### Calculated work function and density of states near the Fermi level: films with (100) faces

The work function and density of states near the Fermi level in the following table are calculated values. They were obtained with PBE in CP2K 2026.2 for 15 films with (100) faces. The structures used here come from an earlier relaxation with PBEsol, not with the method of the present calculations.

```
crystal       crystal structure                    film  work function (eV)  DOS within 0.2 eV of the Fermi level (states/eV per atom)
Ni3Ru(100)                 Pmmn                   8.2 Å                 5.1                                                       1.71
ZrAl3(100)               I4/mmm                   6.0 Å                 4.4                                                       0.69
Ti2N(100)                rutile                   9.8 Å                 3.0                                                       1.03
Rh3Te2(100)                Cmcm                   3.7 Å                 4.4                                                       0.79
RuWO4(100)                 Cmmm                  13.5 Å                 5.6                                                       0.55
CoAg2Sn(100)             P4/nmm                   4.1 Å                 4.2                                                       1.08
K2Au3(100)                 Immm                   4.8 Å                 3.5                                                       0.37
Al2CoNi(100)               P2_1                   9.1 Å                 4.6                                                       0.61
CaNi2P2(100)             I4/mmm                   5.8 Å                 3.9                                                       0.47
BaSi(100)                  Cmcm                   9.9 Å                 2.6                                                       0.70
Al4CuRu(100)               I422                   8.9 Å                 4.4                                                       0.56
Nb3V(100)                  Pmma                   9.6 Å                 3.8                                                       1.07
LaSi2(100)             I4_1/amd                  10.7 Å                 3.5                                                       0.47
TiSi2(100)                    –  7 Å, Ti at the surface                 4.0                                                       0.63
Cu2AuSn(100)               Ama2                   4.3 Å                 4.5                                                       0.41
```

With 1.71 states/eV per atom, the density of states near the Fermi level of Ni3Ru(100) is the highest in this table. The density of states near the Fermi level of K2Au3(100), 0.37 states/eV per atom, is the lowest. The work function and the density of states near the Fermi level vary here without any evident relation to each other.